### Computed values: surface energy and mean nearest-neighbour distance of films with (10-10) faces

VASP was used with PBEsol to calculate the surface energy and mean nearest-neighbour distance of 8 films with (10-10) faces. The table gives the results.

```
crystal            crystal structure    film  surface energy (J/m²)  mean nearest-neighbour distance (Å)
BaMg2(10-10)                P6_3/mmc  11.4 Å                    0.5                                 3.30
Ca3Ag3AsP2(10-10)              P-62m  12.1 Å                    1.1                                 2.68
Os(10-10)                        hcp   9.4 Å                    3.9                                 2.63
InNi(10-10)                   P6/mmm   7.5 Å                    1.3                                 2.56
AlP(10-10)                  wurtzite  16.7 Å                    0.9                                 2.34
CoNiS2(10-10)                  P-3m1   5.8 Å                    0.6                                 2.23
MgPdO2(10-10)                   R-3m   3.5 Å                    0.9                                 2.00
WN(10-10)                   wurtzite   7.5 Å                    1.6                                 1.97
```

For BaMg2(10-10), the mean nearest-neighbour distance is 3.30 Å. No other crystal here reaches that. At the other end stands WN(10-10), with 1.97 Å. The table shows no clear relation between the mean nearest-neighbour distance and the surface energy. With 2.68 Å and 2.63 Å, the mean nearest-neighbour distance of Ca3Ag3AsP2(10-10) and Os(10-10) is nearly the same. The surface energy of Ca3Ag3AsP2(10-10) is 1.1 J/m², that of Os(10-10) is 3.9 J/m².